Calculated c-axis lattice thermal conductivity at 300 K and linear thermal expansion coefficient at 300 K of crystals of space group P-4m2

Here we compare 11 crystals of space group P-4m2 by their c-axis lattice thermal conductivity at 300 K and linear thermal expansion coefficient at 300 K. The values are not measured but calculated, with PET-OMAD-S in UPET 0.3.1.

| crystal | c-axis lattice thermal conductivity at 300 K (W/(m K)) | linear thermal expansion at 300 K (×10⁻⁶/K) |
|---|---|---|
| Cd3HgS4 | 2 | 3.37 |
| AlGa2InAs4 | 10 | 5.15 |
| GaInAs2 | 15 | 5.28 |
| ZnBeSe2 | 19 | 7.24 |
| AlGa2InP4 | 21 | 4.41 |
| ZnBeS2 | 22 | 6.24 |
| ScInN2 | 37 | 3.11 |
| Be2TeS | 38 | 9.97 |
| GaInN2 | 64 | 4.44 |
| ScAlN2 | 66 | 3.69 |
| AlBN2 | 89 | 3.31 |

Of all the crystals listed, Be2TeS has the largest linear thermal expansion coefficient at 300 K (9.97 ×10⁻⁶/K) and ScInN2 the smallest (3.11 ×10⁻⁶/K). Ordering the crystals by c-axis lattice thermal conductivity at 300 K does not bring any evident order to their linear thermal expansion coefficient at 300 K. Among the crystals listed, 3 contain beryllium. Their linear thermal expansion coefficient at 300 K averages 7.82 ×10⁻⁶/K, compared with 4.09 ×10⁻⁶/K for the others.